Each of the 7 crystals of space group P2_1/m that contain nitrogen below appears with its lattice parameter b, volume per atom, formation energy and lattice parameter c, computed with PET-OMat-S in UPET.

\begin{tabular}{lrrrr}
\hline
crystal & b (Å) & volume per atom (Å³) & formation energy (eV/atom) & c (Å) \\
\hline
Si3P2N2 & 3.474 & 14.891 & -0.38 & 8.46 \\
Sc3GaN4 & 3.155 & 11.135 & -1.46 & 10.43 \\
Sc2AlN3 & 3.100 & 10.545 & -1.66 & 7.59 \\
Ge2SiN4 & 3.046 & 11.975 & -0.45 & 7.97 \\
ZrHfNbN3 & 3.193 & 11.625 & -1.55 & 7.79 \\
Hf2GeN4 & 3.383 & 14.911 & -1.05 & 8.67 \\
Si2PbN4 & 3.109 & 13.250 & -0.29 & 8.35 \\
\hline
\end{tabular}

- Where the volume per atom is larger, the formation energy is in most cases higher too.
- Compared with Si2PbN4, Hf2GeN4 has the larger volume per atom (14.911 Å³ against 13.250 Å³), but its formation energy, -1.05 eV/atom, is lower than the -0.29 eV/atom of Si2PbN4.
- For Si3P2N2 and Hf2GeN4, the volume per atom is nearly identical (14.891 Å³, 14.911 Å³), while the formation energy is -0.38 eV/atom and -1.05 eV/atom respectively.